**Calculated minimum optical phonon frequency, maximum zone-centre phonon frequency without LO shift and formation energy for crystals of three elements**

For 11 crystals of three elements, the minimum optical phonon frequency, maximum zone-centre phonon frequency without LO shift and formation energy were calculated at the PBE level using the unnamed plane-wave code. The results are collected in the following table. The mean atomic mass is not a result of the calculations. It follows directly from the chemical formula.

\begin{tabular}{lrrrr}
\hline
crystal & min. optical phonon at Γ (cm⁻¹) & mean atomic mass (u) & max. phonon at Γ, no LO shift (cm⁻¹) & formation energy (eV/atom) \\
\hline
GaIn3Sb4 (Cm) & 29 & 112.7 & 185.05 & -0.108 \\
W2MoSi6 (C2/m) & 157 & 70.2 & 432.09 & -0.392 \\
Ge2Se3S (C2) & 48 & 69.0 & 346.65 & -0.272 \\
La2PN (R-3m) & -113 & 80.7 & 346.31 & -1.325 \\
NiIrSi2 (Pmc2\_1) & 114 & 76.8 & 419.97 & -0.598 \\
WMoO4 (Cmmm) & 142 & 57.3 & 698.17 & -1.872 \\
In2Ni3Cu3 (R-3m) & 45 & 74.5 & 213.98 & 0.008 \\
NbRuO4 (Cmmm) & -156 & 43.0 & 662.21 & -1.801 \\
In3AsP2 (I-4m2) & 54 & 80.2 & 303.63 & -0.235 \\
Al3GaO6 (R3) & 203 & 24.7 & 701.01 & -2.679 \\
LaCrO3 (Pnma) & 83 & 47.8 & 641.72 & -2.756 \\
\hline
\end{tabular}

The formation energy is highest for In2Ni3Cu3 and lowest for LaCrO3, at 0.008 eV/atom and -2.756 eV/atom respectively. In general, the higher the formation energy, the lower the maximum zone-centre phonon frequency without LO shift, although the trend is not strict. The trend does not hold for every pair. W2MoSi6 has the higher formation energy (-0.392 eV/atom against -1.325 eV/atom), yet its maximum zone-centre phonon frequency without LO shift is higher than that of La2PN (432.09 cm⁻¹ against 346.31 cm⁻¹). The 4 crystals that contain oxygen have a mean formation energy of -2.277 eV/atom. The others have a mean of -0.417 eV/atom.

A phonon frequency reported as negative in the table is an imaginary frequency. We conclude that the structure cannot be stable in the form considered.